# Table of band gap, effective hole mass and effective electron mass for crystals that contain aluminium

The band gap, effective hole mass and effective electron mass listed here for 7 crystals that contain aluminium are calculated values (vdW-DF-cx, SIESTA). All crystal structures had been relaxed with r2SCAN before these calculations. The mean atomic mass is taken from the formula, not computed.

| crystal | structure | band gap (eV) | mean atomic mass (u) | hole mass (mₑ) | electron mass (mₑ) |
|---|---|---|---|---|---|
| ScAlN2 | Cm | 0.729 | 25.0 | 0.5 | 0.3 |
| LuSc2AlO6 | P-6m2 | 3.381 | 38.8 | 1.1 | 0.6 |
| Al2GaInSbP3 | P1 | 0.722 | 56.6 | 0.2 | 0.1 |
| Al3SbAs2 | P3m1 | 0.630 | 58.8 | 0.3 | 0.3 |
| AlIn2As2P | Cm | 0.691 | 72.9 | 0.1 | 0.1 |
| Al2GaInSbAs3 | P1 | 0.448 | 73.1 | 0.1 | 0.1 |
| AlAu2BiO4 | P-3m1 | 0.453 | 86.7 | 0.5 | 0.3 |

- The band gap is largest for LuSc2AlO6 (3.381 eV) and smallest for Al2GaInSbAs3 (0.448 eV).
- Crystals with a larger band gap tend to have a lower mean atomic mass.
- Not every pair fits. Although the band gap of LuSc2AlO6 is larger than that of ScAlN2 (3.381 eV, 0.729 eV), its mean atomic mass, 38.8 u, is higher than the 25.0 u of ScAlN2.
- Close in band gap (0.729 eV, 0.722 eV), ScAlN2 and Al2GaInSbP3 are clearly apart in mean atomic mass (25.0 u, 56.6 u).